Formation energy, volume per atom and density of crystals of space group C2/m from calculation

Below are 17 crystals of space group C2/m. Their formation energy, volume per atom and density come from r2SCAN calculations carried out in VASP 6.6.1. The mean atomic mass was obtained from the chemical formula rather than from the calculations.

| crystal | formation energy (eV/atom) | volume per atom (Å³) | mean atomic mass (u) | density (g/cm³) |
|---|---|---|---|---|
| CdPb3Te4 | −0.47 | 33.1 | 155.55 | 7.79 |
| KTlPb2I6 | −1.10 | 42.6 | 141.93 | 5.53 |
| TlAg3Se2 | −0.23 | 23.9 | 114.32 | 7.93 |
| TiSn3Te4S4 | −0.49 | 27.9 | 86.89 | 5.17 |
| TiTa2W2C5 | −0.47 | 10.7 | 83.75 | 13.03 |
| TaW2Si6 | −0.32 | 13.8 | 79.68 | 9.61 |
| HfSi3Se8 | −0.41 | 21.9 | 74.54 | 5.65 |
| CsCrCl3 | −1.79 | 28.5 | 58.25 | 3.39 |
| Zr7HfC8 | −1.08 | 13.0 | 57.07 | 7.29 |
| Si3Sn | 0.10 | 23.3 | 50.74 | 3.62 |
| NbCuS3 | −0.69 | 20.6 | 50.53 | 4.08 |
| HfTi2TaO8 | −3.39 | 11.4 | 48.60 | 7.09 |
| Ga2In2GeO8 | −1.93 | 12.5 | 43.82 | 5.82 |
| YGaO3 | −2.88 | 12.5 | 41.33 | 5.49 |
| YSc2N3 | −2.10 | 12.6 | 36.81 | 4.86 |
| ZrTi2VC4 | −0.86 | 10.6 | 35.74 | 5.60 |
| Si3CO8 | −1.95 | 7.6 | 18.69 | 4.08 |

KTlPb2I6 has the largest volume per atom in the table, 42.6 Å³, and Si3CO8 the smallest, 7.6 Å³. Crystals with a higher mean atomic mass mostly have a larger volume per atom as well. TiTa2W2C5 and NbCuS3 go against this tendency: TiTa2W2C5 has the higher mean atomic mass (83.75 u against 50.53 u), yet its volume per atom, 10.7 Å³, is smaller than that of NbCuS3, 20.6 Å³. Averaged over the 4 crystals that contain carbon, the volume per atom is 10.5 Å³. For the remaining crystals the mean is 21.9 Å³.